Crystals of the NiAs type: mean nearest-neighbour distance, density and lattice parameter c

The table lists mean nearest-neighbour distance, density and lattice parameter c for 9 crystals of the NiAs type, calculated with PET-OMat-S in UPET 0.3.1.

| crystal | mean nearest-neighbour distance (Å) | density (g/cm³) | c (Å) |
|---|---|---|---|
| FeAs | 2.4396 | 7.64 | 4.945 |
| CoIr | 2.6005 | 16.12 | 8.376 |
| MgS | 2.6196 | 2.61 | 6.188 |
| CuRh | 2.6398 | 10.48 | 8.581 |
| FePd | 2.6775 | 9.72 | 8.682 |
| ZrAs | 2.7635 | 6.58 | 6.788 |
| GaPb | 2.8440 | 8.38 | 5.071 |
| MnTe | 2.8664 | 6.52 | 6.003 |
| LuTe | 3.0402 | 9.14 | 7.848 |

The density is highest for CoIr, at 16.12 g/cm³, and lowest for MgS, at 2.61 g/cm³. In most cases, the lattice parameter c increases as the density does. Against this tendency, FeAs has a higher density than MgS (7.64 g/cm³ against 2.61 g/cm³) and still a smaller lattice parameter c (4.945 Å against 6.188 Å).